Calculated density and mean nearest-neighbour distance of crystals that contain tantalum

The values below are calculated with rMS-RPBEl in VASP and cover the density and mean nearest-neighbour distance of 8 crystals that contain tantalum.

| crystal | structure | density (g/cm³) | mean nearest-neighbour distance (Å) |
|---|---|---|---|
| ZrTaC2 | P-3m1 | 10.2 | 2.28 |
| SrTaO3 | cubic perovskite | 7.8 | 2.20 |
| Ti2TaC3 | Immm | 8.2 | 2.18 |
| TaIr | P4/mmm | 19.8 | 2.79 |
| Ta3Mo2 | R-3m | 14.5 | 2.75 |
| Ta2Co | I4/mcm | 15.3 | 2.55 |
| Ta2WMoN4 | Amm2 | 13.8 | 2.20 |
| ZrTaC2 | R-3m | 10.3 | 2.27 |

TaIr has the highest density in the table (19.8 g/cm³), and SrTaO3 has the lowest density (7.8 g/cm³). The mean nearest-neighbour distance and the density follow a common tendency, with a larger mean nearest-neighbour distance generally going with a higher density.

ZrTaC2 (P-3m1) departs from this trend: its mean nearest-neighbour distance is larger than that of Ta2WMoN4 (2.28 Å against 2.20 Å), yet its density is lower (10.2 g/cm³ against 13.8 g/cm³). The mean density is 9.6 g/cm³ among the 3 crystals that contain carbon and 14.2 g/cm³ among the others.